Below, the density of states near the Fermi level and Fermi velocity of 10 crystals of three elements are shown. These values were obtained from PBEsol calculations in GPAW 26.7.0. No calculation gives the mean atomic mass. It is read from the formula.

```
crystal  structure  DOS within 0.2 eV of the Fermi level (states/eV per atom)  mean atomic mass (u)  mean Fermi velocity (×10⁵ m/s)
Ga2PCl        R-3m                                                        0.3                 51.47                           6.887
NiIrSi2       Pmm2                                                        0.3                 76.77                           5.408
Nb2SiC        R-3m                                                        0.7                 56.48                           4.916
Zn2AuRe     P4/mmm                                                        0.6                128.49                           4.485
Hf2ZnRe    Heusler                                                        0.5                152.14                           3.970
CdCuS2        P3m1                                                        0.5                 60.02                           3.649
V2GeSn        Pmmm                                                        0.8                 73.31                           3.559
CoNiS2       P-3m1                                                        0.9                 45.44                           3.113
TiAl2Co     P4/mmm                                                        0.9                 40.19                           3.048
Hf2MnCo     P4/mmm                                                        0.6                117.71                           2.705
```

The density of states near the Fermi level and the Fermi velocity tend to move in opposite directions. A higher density of states near the Fermi level is mostly found with a lower Fermi velocity. One exception is Nb2SiC compared with CdCuS2: Nb2SiC has the higher density of states near the Fermi level of the two (0.7 states/eV per atom against 0.5 states/eV per atom), yet its Fermi velocity is higher (4.916 ×10⁵ m/s against 3.649 ×10⁵ m/s). V2GeSn and Hf2MnCo form a further exception. Density of states near the Fermi level: 0.8 states/eV per atom for V2GeSn, 0.6 states/eV per atom for Hf2MnCo. So the higher density of states near the Fermi level belongs to V2GeSn. Fermi velocity: 3.559 ×10⁵ m/s for V2GeSn, 2.705 ×10⁵ m/s for Hf2MnCo. Against the tendency, the Fermi velocity of V2GeSn is higher. Of these crystals, 3 contain cobalt. Their mean density of states near the Fermi level is 0.8 states/eV per atom. For the others, it is 0.5 states/eV per atom.